**Cadmium-doped crystals, computed change in volume per atom and distance to the site's neighbours**

For 8 cadmium-doped crystals, the change in volume per atom and distance to the site's neighbours were calculated in VASP 6.6.1 with PBE. The results are tabulated here.

```
crystal   crystal structure                      defect  change in volume (%)  mean distance to neighbours (Å)
Mg2Mn2N                Cmmm  Cd-doped, cell of 30 atoms                   1.2                           2.9880
PdBi              NiAs type  Cd-doped, cell of 32 atoms                  -0.8                           2.8547
Cu2SnBi               P-6m2  Cd-doped, cell of 32 atoms                  -0.4                           2.8212
LiPdPt6              P4/mmm  Cd-doped, cell of 32 atoms                   1.7                           2.8158
Mg2ZnCu3               R-3m  Cd-doped, cell of 24 atoms                   2.4                           2.6184
Na3WN3                   Cc  Cd-doped, cell of 28 atoms                   0.0                           2.3588
Al3InO6                  R3  Cd-doped, cell of 40 atoms                   0.4                           2.2665
Ga2InN3                  R3  Cd-doped, cell of 24 atoms                   0.3                           2.2150
```

The largest change in volume per atom belongs to Cd-doped Mg2ZnCu3, at 2.4 %. The smallest change in volume per atom belongs to Cd-doped PdBi, at -0.8 %. Across these crystals, the distance to the site's neighbours does not follow the change in volume per atom in any clear way.